**Calculated density, formation energy and volume per atom for crystals that contain iridium**

Calculated values of the density, formation energy and volume per atom for 8 crystals that contain iridium are collected in the table. The calculations used PBE in CP2K. Unlike the other columns, the mean atomic mass is not calculated but taken from the formula.

```json
[
  {"crystal": "PdIr (P4/mmm)", "density (g/cm³)": 16.730, "formation energy (eV/atom)": 0.213, "mean atomic mass (u)": 149.3, "volume per atom (Å³)": 14.8},
  {"crystal": "AuIrGe2 (Pmn2_1)", "density (g/cm³)": 12.769, "formation energy (eV/atom)": -0.065, "mean atomic mass (u)": 133.6, "volume per atom (Å³)": 17.4},
  {"crystal": "IrSn4 (Ccce)", "density (g/cm³)": 9.086, "formation energy (eV/atom)": -0.105, "mean atomic mass (u)": 133.4, "volume per atom (Å³)": 24.4},
  {"crystal": "TiAgIrMo (Pmm2)", "density (g/cm³)": 11.721, "formation energy (eV/atom)": -0.025, "mean atomic mass (u)": 111.0, "volume per atom (Å³)": 15.7},
  {"crystal": "IrP2 (P2_1/c)", "density (g/cm³)": 9.093, "formation energy (eV/atom)": -0.742, "mean atomic mass (u)": 84.7, "volume per atom (Å³)": 15.5},
  {"crystal": "TiIr3O8 (C2/m)", "density (g/cm³)": 9.595, "formation energy (eV/atom)": -1.344, "mean atomic mass (u)": 62.7, "volume per atom (Å³)": 10.9},
  {"crystal": "Al9Ir2 (P2_1/c)", "density (g/cm³)": 5.769, "formation energy (eV/atom)": -0.509, "mean atomic mass (u)": 57.0, "volume per atom (Å³)": 16.4},
  {"crystal": "Al9CuAgIr (P4mm)", "density (g/cm³)": 5.408, "formation energy (eV/atom)": -0.136, "mean atomic mass (u)": 50.5, "volume per atom (Å³)": 15.5}
]
```

Of all the crystals listed, PdIr has the highest density (16.730 g/cm³) and Al9CuAgIr the lowest (5.408 g/cm³). In most cases, a crystal with a higher mean atomic mass also has a higher density.

Against this tendency, IrSn4 has a higher mean atomic mass than TiIr3O8 (133.4 u against 62.7 u) and still a lower density (9.086 g/cm³ against 9.595 g/cm³). Density is mean atomic mass over volume per atom. So even though IrSn4 has heavier atoms than TiIr3O8, their larger volume, 24.4 Å³ per atom against 10.9 Å³, makes it the less dense of the two.

Since PBE usually gives volumes slightly larger than measured, the densities it gives are slightly too low.